### Films that contain chlorine: ionisation energy, band gap and electron affinity

HSE06@PBE calculations in GPAW 26.7.0 supplied the ionisation energy, band gap and electron affinity of the 11 films that contain chlorine in the following table. Structural relaxation preceded these calculations and was done with PBEsol.

| crystal | crystal structure | film | ionisation energy (eV) | band gap (eV) | electron affinity (eV) |
|---|---|---|---|---|---|
| SrCl2(010) | Pnnm | 6.6 Å | 8.567 | 6.461 | 2.106 |
| Ca3Mg2Cl10(001) | – | 10 Å, Mg at the surface | 8.525 | 6.393 | 2.132 |
| CaCl2(001) | – | 10 Å, Ca at the surface | 7.795 | 6.384 | 1.411 |
| K4NaCl5(001) | I4/m | 9.2 Å | 7.280 | 6.238 | 1.041 |
| K2MgCl4(100) | I4/mmm | 12.3 Å | 7.223 | 5.770 | 1.453 |
| CaICl(111) | – | 8 Å, I at the surface | 7.744 | 5.591 | 2.153 |
| Na2CdCl4(010) | Pbam | 5.9 Å | 7.964 | 5.341 | 2.623 |
| CsKCl2(110) | – | 9 Å, Cs at the surface | 5.810 | 5.067 | 0.743 |
| GaCl2(001) | Pnna | 14.2 Å | 7.669 | 4.726 | 2.944 |
| Rb4HCl3(110) | P4/mmm | 6.5 Å | 4.687 | 3.884 | 0.803 |
| NaAgBrCl(11-20) | R3m | 6.1 Å | 6.336 | 3.870 | 2.466 |

Of the crystals in the table, SrCl2(010) has the largest band gap, at 6.461 eV, and NaAgBrCl(11-20) the smallest, at 3.870 eV. On the whole, the ionisation energy is higher where the band gap is larger.

A departure from this is found for K4NaCl5(001) and Na2CdCl4(010). Although the band gap of K4NaCl5(001) is larger (6.238 eV versus 5.341 eV), its ionisation energy is lower (7.280 eV versus 7.964 eV). K2MgCl4(100) and GaCl2(001) likewise depart from the tendency. With 5.770 eV against 4.726 eV, K2MgCl4(100) has the larger band gap, but its ionisation energy (7.223 eV) is lower than that of GaCl2(001) (7.669 eV).